Volumes per atom across crystals that contain tin

For 15 crystals that contain tin, we calculated the volumes per atom. The calculations used PBE+D4 and were carried out in VASP. No calculation was needed for the mean atomic mass. The chemical formula fixes it.

| crystal | volume per atom (Å³) | mean atomic mass (u) |
|---|---|---|
| SnO2 (fluorite) | 11.1 | 50.2 |
| SnO2 (Pa-3) | 11.3 | 50.2 |
| SnO2 (R-3m) | 12.8 | 50.2 |
| SnO (rock salt) | 16.3 | 67.4 |
| SnO (Pmn2_1) | 18.5 | 67.4 |
| TiSn (rock salt) | 21.4 | 83.3 |
| SnS2 (CdI2 type) | 22.5 | 60.9 |
| SnS (Pnma) | 23.8 | 75.4 |
| AlSn (WC type) | 24.3 | 72.8 |
| SnCl (wurtzite) | 25.3 | 77.1 |
| SnSe2 (CdI2 type) | 25.6 | 92.2 |
| SnSe (rock salt) | 26.6 | 98.8 |
| SnTe (CsCl type) | 27.3 | 123.2 |
| SnSe (P4/nmm) | 29.2 | 98.8 |
| SnSe (zinc blende) | 37.4 | 98.8 |

- The volume per atom spans a range from 11.1 Å³ for SnO2 (fluorite) to 37.4 Å³ for SnSe (zinc blende).
- In most cases, the crystals with the higher mean atomic mass also show the larger volume per atom.
- TiSn and AlSn break the pattern. The mean atomic mass of TiSn, 83.3 u, is higher than the 72.8 u of AlSn. Even so, its volume per atom is smaller: 21.4 Å³ against 24.3 Å³.
- Crystals that contain oxygen number 5 here. They have a mean volume per atom of 14.0 Å³, while the others have one of 26.3 Å³.